# Crystals that contain sulfur: band gaps

We calculated the band gaps of 11 crystals that contain sulfur with HSE06, using VASP, and collected the results in the table. Before these calculations, the structures had been relaxed with a different method, PBE+D3(BJ). You can get the mean atomic mass from the formula alone, without any calculation of the crystal.

| crystal | structure | band gap (eV) | mean atomic mass (u) |
|---|---|---|---|
| Ag2SO4 | Fddd | 2.953 | 44.54 |
| RuS2 | P6_3/mmc | 0.000 | 55.06 |
| TiMoSe2S2 | Pm | 0.000 | 60.98 |
| Cu2WS4 | P-42m | 2.113 | 62.74 |
| InS | P6_3mc | 1.609 | 73.44 |
| Nb2Mo2Te3Se2S3 | Pm | 0.000 | 84.55 |
| ReSnSe2S2 | P3m1 | 0.000 | 87.83 |
| Ta2Pt2Se3S5 | Pm | 0.000 | 95.77 |
| Sb2TeSeS | P2/m | 0.713 | 96.43 |
| Bi4TeSeS4 | Cm | 0.910 | 117.07 |
| Bi2TeSeS | R3m | 0.532 | 131.32 |

The 7 crystals that contain selenium have a mean band gap of 0.308 eV, the others one of 1.669 eV. The band gap does not follow the mean atomic mass in any clear way here.